### Films that contain phosphorus: minimum direct gap and electron affinity

For 14 films that contain phosphorus, the minimum direct gap and electron affinity were obtained from PBE+D3 calculations carried out with SIESTA 5.4.2, and the results are collected in the following table. Before the calculations, the structures were relaxed with PBEsol.

| crystal | crystal structure | film | minimum direct gap (eV) | electron affinity (eV) |
|---|---|---|---|---|
| LuPO4(110) | I4_1/amd | 4.8 Å | 4.4 | 2.9 |
| SbPO4(010) | P2_1/m | 7.3 Å | 4.2 | 3.0 |
| Al3Ga2As3P2(100) | Imm2 | 4.0 Å | 1.9 | 3.4 |
| In5Sb2P3(100) | I-4m2 | 4.3 Å | 1.1 | 3.5 |
| Ga5AsP4(11-20) | R3m | 3.9 Å | 2.1 | 3.6 |
| GaInP2(11-20) | P3m1 | 4.0 Å | 2.0 | 3.6 |
| GaP(10-10) | wurtzite | 6.6 Å | 1.7 | 3.6 |
| GaIn2As2P(010) | Imm2 | 8.3 Å | 1.0 | 3.8 |
| Al4GaSb3P2(11-20) | R3m | 8.3 Å | 1.1 | 4.0 |
| Ga2InSb2P(010) | Imm2 | 8.6 Å | 0.2 | 4.1 |
| Ga5InP6(010) | Cm | 17.5 Å | 1.5 | 4.2 |
| Al3AsP2(11-20) | P3m1 | 9.8 Å | 1.0 | 4.5 |
| GaIn3P4(11-20) | R3m | 6.1 Å | 0.8 | 4.5 |
| AlGa2P3(100) | I-4m2 | 5.8 Å | 0.6 | 5.0 |

The minimum direct gap is largest for LuPO4(110), with 4.4 eV, and smallest for Ga2InSb2P(010), with 0.2 eV. As a rule, those crystals whose electron affinity is larger have a minimum direct gap that is smaller. Not every crystal fits. Ga5InP6(010) has a larger electron affinity than GaIn2As2P(010) (4.2 eV against 3.8 eV), but a larger minimum direct gap (1.5 eV against 1.0 eV). The same irregularity appears in the comparison of Al3AsP2(11-20) with Ga2InSb2P(010), where Al3AsP2(11-20) combines the larger electron affinity (4.5 eV, against 4.1 eV) with a minimum direct gap that is larger (1.0 eV, against 0.2 eV).